## Crystals of space group P-43m that contain oxygen: lattice parameter a and density

For 6 crystals of space group P-43m that contain oxygen, the lattice parameter a and density given below were calculated with SevenNet-l3i5 using SevenNet. The column for mean atomic mass reflects the formula alone, not the calculations.

| crystal | a (Å) | mean atomic mass (u) | density (g/cm³) |
|---|---|---|---|
| Zr3TiO8 | 5.14 | 37.5 | 5.5 |
| CaZn3O4 | 4.77 | 37.5 | 4.6 |
| Zn4S3O | 5.24 | 46.7 | 4.3 |
| ZrHf3O8 | 5.12 | 62.9 | 9.3 |
| Zn4Se3O | 5.47 | 64.3 | 5.2 |
| Zn4Te3O | 5.83 | 82.5 | 5.5 |

The lattice parameter a ranges from 4.77 Å for CaZn3O4 to 5.83 Å for Zn4Te3O. In most cases the lattice parameter a is larger where the mean atomic mass is higher. The tendency does not hold for ZrHf3O8 and Zr3TiO8: the mean atomic mass of ZrHf3O8 is higher (62.9 u against 37.5 u), while its lattice parameter a is smaller (5.12 Å against 5.14 Å). Along Zn4S3O 5.24 Å, Zn4Se3O 5.47 Å, Zn4Te3O 5.83 Å, with one element descending its group, the lattice parameter a grows at every step.